Crystals that contain iron: mean nearest-neighbour distance, maximum atomic spin moment and density

This table holds calculated mean nearest-neighbour distance, maximum atomic spin moment and density for 7 crystals that contain iron. The calculations used PBEsol and were run in GPAW. The mean atomic mass is not a calculated result. It follows from the formula.

```
crystal             mean nearest-neighbour distance (Å)  mean atomic mass (u)  max. spin moment of an atom (μB)  density (g/cm³)
FePdSn2 (P6/mmm)                                  2.671                  99.9                              1.99             8.84
FePt (I4_1/amd)                                   2.652                 125.5                              2.83            15.39
LaFePdGe2 (F222)                                  2.616                  89.3                              2.11             8.13
FeTe (zinc blende)                                2.504                  91.7                              2.27             6.30
Fe3Co2Ni3 (P-4m2)                                 2.452                  57.7                              2.59             8.89
FeCo (I4_1/amd)                                   2.452                  57.4                              2.43             8.71
FeCuSi2 (Pmn2_1)                                  2.293                  43.9                              0.95             5.94
```

FePt and FeCuSi2 mark the two ends of the maximum atomic spin moment range. The value is 2.83 μB for FePt and 0.95 μB for FeCuSi2. Crystals with a larger maximum atomic spin moment mostly have a higher density as well. Compare FeTe with FePdSn2. The maximum atomic spin moment is 2.27 μB for FeTe and 1.99 μB for FePdSn2. The density is 6.30 g/cm³ for FeTe and 8.84 g/cm³ for FePdSn2, so FeTe has the lower density despite its larger maximum atomic spin moment.